Calculated density of states near the Fermi level and net spin moment per atom of crystals that contain molybdenum

Below are calculated values of the density of states near the Fermi level and net spin moment per atom for 13 crystals that contain molybdenum. The method is PBE, and the program is CP2K. All structures had first been relaxed with PBEsol.

```
crystal        structure  DOS within 0.2 eV of the Fermi level (states/eV per atom)  net moment per atom (μB)
MoO2            I4_1/amd                                                       1.18                      0.00
Hf2VMo2N5            R3m                                                       0.47                      0.00
MoPbSeO3            Amm2                                                       0.24                      0.00
CoPtMo6             Pm-3                                                       1.32                      0.00
NiMoSi      half-Heusler                                                       1.89                      0.00
FeCu2MoSb2          P4mm                                                       1.42                      0.00
TiAl5AgMo         P4/mmm                                                       0.49                      0.08
Co3MoGe4              R3                                                       0.76                      0.19
TiPt4Mo            F-43m                                                       0.92                      0.26
TiNi4Mo            F-43m                                                       1.30                      0.37
CoMoGe             P-62m                                                       0.87                      0.44
CrMoN2              R-3m                                                       0.52                      0.68
Mn3MoGe4              R3                                                       0.55                      0.84
```

The density of states near the Fermi level is almost equal for CoPtMo6 (1.32 states/eV per atom) and TiNi4Mo (1.30 states/eV per atom). The net spin moment per atom, however, is 0.00 μB for CoPtMo6 and 0.37 μB for TiNi4Mo. Knowing the density of states near the Fermi level of a crystal here says little about its net spin moment per atom. The mean net spin moment per atom is 0.49 μB for the 3 crystals that contain germanium. It is 0.14 μB for the remaining crystals. Not every crystal here has been made. Calculations of this kind cannot tell whether it can be. Some are known only on paper.